**Calculated values of transverse speed of sound and effective electron mass for crystals that contain zinc**

Calculations with PBE in VASP 6.6.1 supply the transverse speed of sound and effective electron mass of 10 crystals that contain zinc, and the table collects the results.

<table>
<tr><th>crystal</th><th>structure</th><th>transverse speed of sound (km/s)</th><th>electron mass (mₑ)</th></tr>
<tr><td>MgSc4ZnN4F4</td><td>F-43m</td><td>3.4</td><td>0.398</td></tr>
<tr><td>ZnSiO3</td><td>R32</td><td>3.9</td><td>0.305</td></tr>
<tr><td>Mg2ZnCdO4</td><td>P4mm</td><td>3.1</td><td>0.236</td></tr>
<tr><td>Mg2Zn2TeS3</td><td>Amm2</td><td>2.5</td><td>0.191</td></tr>
<tr><td>Zn2BeHgS4</td><td>P3m1</td><td>2.5</td><td>0.172</td></tr>
<tr><td>Mg3ZnSe4</td><td>Cm</td><td>2.2</td><td>0.170</td></tr>
<tr><td>MgZn2Te2Se</td><td>P3m1</td><td>2.0</td><td>0.096</td></tr>
<tr><td>Zn4Te3Se</td><td>R3m</td><td>2.1</td><td>0.081</td></tr>
<tr><td>Zn3CdTe2Se2</td><td>Fmm2</td><td>2.0</td><td>0.069</td></tr>
<tr><td>Zn4HgTe5</td><td>Imm2</td><td>1.8</td><td>0.050</td></tr>
</table>

ZnSiO3 stands out with a transverse speed of sound of 3.9 km/s, the highest in the table, while the transverse speed of sound of Zn4HgTe5, at 1.8 km/s, is the lowest. On the whole, the effective electron mass and the transverse speed of sound rise together: where the effective electron mass is larger, the transverse speed of sound is mostly higher too, with some exceptions. Compare MgSc4ZnN4F4 with ZnSiO3: MgSc4ZnN4F4 has the larger effective electron mass, 0.398 mₑ against 0.305 mₑ, while its transverse speed of sound of 3.4 km/s is lower than the 3.9 km/s of ZnSiO3. If we separate out the 5 crystals that contain tellurium, their mean transverse speed of sound is 2.1 km/s, while the others average 3.0 km/s.

Whether all of these crystals can be made is not something calculations of this kind can show, and a number of them exist only on paper.